The table below gives the density, band gap and lattice parameter a of 7 crystals of space group Fm-3m that contain bromine, as calculated with PBEsol in GPAW.

| crystal | density (g/cm³) | band gap (eV) | a (Å) |
|---|---|---|---|
| Rb2PtBr6 | 5.015 | 1.0 | 10.3840 |
| Rb2SbBr6 | 4.287 | 0.0 | 10.6157 |
| Cs2PtBr6 | 5.214 | 1.2 | 10.6203 |
| RbK2BiBr6 | 3.294 | 3.3 | 11.9768 |
| Cs2SnBr6 | 4.546 | 1.3 | 10.8070 |
| Rb2AgBiBr6 | 4.631 | 1.0 | 11.1528 |
| K2AgWBr6 | 4.774 | 0.0 | 10.5721 |

The values of lattice parameter a lie between 10.3840 Å, found for Rb2PtBr6, and 11.9768 Å, found for RbK2BiBr6. In general, a larger lattice parameter a is accompanied by a larger band gap, though the relation is not strict. An exception is found in Rb2SbBr6 and Rb2PtBr6. The lattice parameter a of Rb2SbBr6 is larger (10.6157 Å against 10.3840 Å), but its band gap, at 0.0 eV, is smaller than that of Rb2PtBr6, at 1.0 eV.